Calculated electron affinity, mean nearest-neighbour distance and surface energy of films with (110) faces

The table below lists the electron affinity, mean nearest-neighbour distance and surface energy of 10 films with (110) faces, as calculated with r2SCAN in VASP 6.6.1.

```
crystal	crystal structure	film	electron affinity (eV)	mean nearest-neighbour distance (Å)	surface energy (J/m²)
LiSi2N3(110)	Cmc2_1	4.6 Å	1.6	1.72	1.9
CdHgS2(110)	Pmn2_1	14.6 Å	4.7	2.50	0.3
PbTe(110)	rock salt	11.4 Å	4.2	3.15	0.4
LiMgAs(110)	half-Heusler	11.0 Å	2.9	2.62	0.8
AlN(110)	rock salt	4.3 Å	4.4	1.97	3.9
ZnTe(110)	zinc blende	12.8 Å	3.3	2.61	0.3
Al2AsP(110)	Pmn2_1	6.8 Å	3.8	2.33	0.8
CsCl(110)	CsCl type	8.4 Å	0.6	3.55	0.2
MgTe(110)	rock salt	4.2 Å	3.2	2.72	0.4
SnTe(110)	rock salt	4.5 Å	3.7	2.96	0.2
```

Taken as a whole, the data suggest that a higher surface energy is usually accompanied by a smaller mean nearest-neighbour distance. The tendency does not hold for PbTe(110) and CdHgS2(110). With a surface energy of 0.4 J/m², PbTe(110) exceeds CdHgS2(110) (0.3 J/m²) in this respect, but its mean nearest-neighbour distance of 3.15 Å is larger than that of CdHgS2(110), which is 2.50 Å. MgTe(110) and ZnTe(110) likewise depart from the tendency: MgTe(110) has the higher surface energy (0.4 J/m² against 0.3 J/m²), but its mean nearest-neighbour distance of 2.72 Å is larger than that of ZnTe(110), which is 2.61 Å.